# Crystals of space group R3m that contain oxygen, maximum zone-centre phonon frequency without LO shift, minimum optical phonon frequency and bulk modulus

Below are the maximum zone-centre phonon frequency without LO shift, minimum optical phonon frequency and bulk modulus for 14 crystals of space group R3m that contain oxygen. I computed every value with rigid-ion Morse in LAMMPS.

\begin{tabular}{lrrr}
\hline
crystal & max. phonon at Γ, no LO shift (cm⁻¹) & min. optical phonon at Γ (cm⁻¹) & bulk modulus (GPa) \\
\hline
Al2O3 & 883 & 200.3 & 245.7 \\
Sc2ZnO4 & 883 & 117.6 & 167.4 \\
MgSc2O4 & 867 & 125.3 & 161.8 \\
CaZnFe4O8 & 829 & 148.5 & 181.1 \\
CaMgFe4O8 & 819 & 147.8 & 173.9 \\
Mg3Al2O6 & 819 & 65.7 & 172.1 \\
Mg4Zn3O7 & 722 & 76.8 & 177.2 \\
Mg2Zn3O5 & 710 & 54.0 & 138.5 \\
MgZn6O7 & 702 & 40.6 & 146.8 \\
MgZn4O5 & 697 & 54.7 & 144.9 \\
MgCo4O5 & 666 & 54.6 & 119.1 \\
MgCoO2 & 661 & 72.1 & 119.7 \\
MgZnO2 & 647 & 112.0 & 135.4 \\
CaZnO2 & 633 & 72.8 & 141.4 \\
\hline
\end{tabular}

The bulk modulus of Al2O3, 245.7 GPa, is the highest bulk modulus here, while that of MgCo4O5, 119.1 GPa, is the lowest bulk modulus. Crystals with a higher bulk modulus mostly have a higher maximum zone-centre phonon frequency without LO shift as well, though not in every case. Compare Mg4Zn3O7 and MgSc2O4. The bulk modulus of Mg4Zn3O7 is higher (177.2 GPa against 161.8 GPa), and still its maximum zone-centre phonon frequency without LO shift is lower (722 cm⁻¹ against 867 cm⁻¹). CaZnO2 and MgCo4O5 also go against the trend. CaZnO2 has the higher bulk modulus of the two (141.4 GPa against 119.1 GPa), but its maximum zone-centre phonon frequency without LO shift is lower than that of MgCo4O5 (633 cm⁻¹ against 666 cm⁻¹). Mean bulk modulus: 148.9 GPa over the 10 crystals that contain magnesium, 183.9 GPa over all others.